# Computed maximum atomic spin moment and gap between filled and empty levels of point defects in crystals that contain aluminium

This data set lists the maximum atomic spin moment and gap between filled and empty levels of 6 point defects in crystals that contain aluminium, all calculated with PBE+D3 in CP2K 2026.2. The calculations use structures that had first been relaxed with r2SCAN.

| crystal | crystal structure | defect | max. spin moment of an atom (μB) | gap between filled and empty levels (eV) |
|---|---|---|---|---|
| Al5InN6 | Cm | Mg-doped, cell of 36 atoms | 0.17 | 0.000 |
| Al2GaBAs4 | Pm | As vacancy (site 4 of 4), cell of 31 atoms | 0.38 | 0.000 |
| GaAlP2 | R3m | S-doped, cell of 28 atoms | 0.52 | 0.000 |
| Al2O3 | R-3c | Al vacancy, cell of 39 atoms | 0.59 | 0.031 |
| AlHO2 | Pa-3 | P-doped, cell of 32 atoms | 0.80 | 0.861 |
| K2Al2Sb2O7 | P-3m1 | Si-doped, cell of 26 atoms | 0.99 | 1.516 |

The 3 crystals that contain oxygen have a mean gap between filled and empty levels of 0.803 eV, and the others one of 0.000 eV. The gap between filled and empty levels and the maximum atomic spin moment tend to go together in this table: a larger gap between filled and empty levels usually comes with a larger maximum atomic spin moment.